## Calculated lattice parameter b and Poisson's ratio of crystals of space group P-1

Calculations with HSE06+D3(BJ) in the unnamed plane-wave code gave the lattice parameter b and Poisson's ratio of the 11 crystals of space group P-1 in this table. Some of these crystals exist only on paper, and calculations like these do not show which can be made.

| crystal | b (Å) | Poisson's ratio |
|---|---|---|
| PH2C8OF3 | 6.1704 | 0.315 |
| V2O5 | 6.4752 | 0.307 |
| HgH4C3I2N | 8.3657 | 0.297 |
| PH2SeC8F3 | 6.1553 | 0.276 |
| HgH4C3NCl2 | 8.0667 | 0.290 |
| HgH4C3NF2 | 7.2298 | 0.366 |
| C4S3Br4 | 8.1216 | 0.298 |
| C4S3F4 | 7.4366 | 0.322 |
| HgH4C3Br2N | 8.3013 | 0.307 |
| SnAs2H22C16Br6F2 | 8.8419 | 0.341 |
| PH13C16O2 | 9.0236 | 0.319 |

- HgH4C3NF2 has the highest Poisson's ratio in the table, 0.366. PH2SeC8F3 has the lowest Poisson's ratio, 0.276.
- In this table, Poisson's ratio and lattice parameter b show no clear relation.
- C4S3F4 and PH13C16O2 nearly match in Poisson's ratio (0.322, 0.319). In lattice parameter b they clearly do not (7.4366 Å, 9.0236 Å).